**Crystals that contain fluorine compared by electronic permittivity and density**

Here we compare electronic permittivity and density for 9 crystals that contain fluorine. The values come from calculations with PBEsol, run in VASP.

```
crystal     structure  electronic relative permittivity  density (g/cm³)
K2CaF4         I4/mmm                              2.02             2.51
CsBe2BO3F2        R32                              2.34             3.37
Cs2NaF3         P-3m1                              2.38             4.49
CsF         rock salt                              2.42             4.77
Ca4ClF7         P-43m                              2.47             3.08
MgCdF4         P4/mmm                              2.50             5.08
Cd3Br4F2       I4/mmm                              3.37             4.31
SnPbF4         P4/mmm                              3.63             6.69
Sn3PbF8         Pm-3m                              3.76             6.03
```

Of all the crystals here, Sn3PbF8 has the highest electronic permittivity. Its value is 3.76. The lowest electronic permittivity is that of K2CaF4, 2.02. Electronic permittivity and density tend to move together. Where the electronic permittivity is higher, the density is mostly higher. Ca4ClF7 goes against this. Its electronic permittivity is higher than that of Cs2NaF3, 2.47 against 2.38. Yet its density is lower: 3.08 g/cm³ against 4.49 g/cm³. Compare Ca4ClF7 with MgCdF4. Their electronic permittivity values, 2.47 and 2.50, nearly match. Their density values, 3.08 g/cm³ and 5.08 g/cm³, clearly do not. Group the crystals by whether they contain caesium. There are 3 that do, with a mean electronic permittivity of 2.38. The others have a mean of 2.96.